## Formation energy, Grüneisen parameter and elastic constant C44 of crystals of two elements

Calculations with PBEsol, carried out in VASP, yielded the formation energy, Grüneisen parameter and elastic constant C44 of the 19 crystals of two elements shown in the table.

```
crystal     structure  formation energy (eV/atom)  Grüneisen parameter at 300 K  C44 (GPa)
V2C         CdI2 type                      −0.530                         1.224      48.13
Li3Al2           R-3m                      −0.183                         1.248      29.27
SrAl4          I4/mmm                      −0.219                         1.478      18.05
Ti2Sn        P6_3/mmc                      −0.406                         1.805      54.15
V3Co            Pm-3n                      −0.222                         1.511      97.29
BaMg2        P6_3/mmc                      −0.104                         1.267      13.22
V2In           I4/mmm                       0.014                         1.508     111.35
In2Pd    antifluorite                      −0.407                         1.941      28.93
SrRh2     cubic Laves                      −0.197                         2.065      50.04
Ca2Sb          I4/mmm                      −0.908                         1.451      25.72
Ga2S3            R-3c                      −0.569                         1.502      21.26
LaH2         fluorite                      −0.677                         0.741      47.84
Cr3Si           Pm-3n                      −0.401                         1.592     154.30
Al2Ru          I4/mmm                      −0.664                         1.716     174.58
Ti2O3            R-3c                      −3.039                         1.248      96.94
Cr2B           I4/mcm                      −0.419                         1.585     221.88
Bi4Se3           R-3m                      −0.267                         1.254      30.01
CsBr        CsCl type                      −1.896                         2.220       8.33
Al3Rh      Cu3Au type                      −0.491                         2.447      52.58
```

The Grüneisen parameter shows no clear dependence on the elastic constant C44 among these crystals. Nearly equal elastic constant C44 (29.27 GPa for Li3Al2, 28.93 GPa for In2Pd) does not imply similar Grüneisen parameter here, as the values of 1.248 and 1.941 show. With 2.447, the Grüneisen parameter of Al3Rh is the largest in the table. That of LaH2, 0.741, is the smallest.